**Table of mean nearest-neighbour distance, maximum zone-centre phonon frequency without LO shift and density for crystals that contain tin**

For 10 crystals that contain tin, the table gives the mean nearest-neighbour distance, maximum zone-centre phonon frequency without LO shift and density. The values come from calculations with LDA, carried out in CP2K.

```
crystal,mean nearest-neighbour distance (Å),"max. phonon at Γ, no LO shift (cm⁻¹)",density (g/cm³)
TiSi2SnO8 (P-4m2),1.64,1165,2.334
Al2CdSnO6 (P-3m1),1.90,839,5.721
Ge5Sn2C (R3m),2.31,605,5.946
Si5Ge3Sn2 (R3m),2.41,463,4.404
Ge3Sn (P-3m1),2.46,279,5.700
Si4GeSn3 (Cm),2.46,419,4.601
NiSn (Pnma),2.47,227,9.333
SnPbSeS (Pmm2),2.82,137,7.122
MoSnTe4 (P-6m2),2.88,280,7.370
SnSb2Te4 (R-3m),3.04,166,6.648
```

Crystals with a larger mean nearest-neighbour distance tend to have a lower maximum zone-centre phonon frequency without LO shift. One exception is MoSnTe4. Its mean nearest-neighbour distance of 2.88 Å exceeds the 2.47 Å of NiSn, but its maximum zone-centre phonon frequency without LO shift (280 cm⁻¹) is higher than that of NiSn (227 cm⁻¹). Averaged over the 3 crystals that contain silicon, the maximum zone-centre phonon frequency without LO shift is 682 cm⁻¹. For the remaining crystals the mean is 362 cm⁻¹.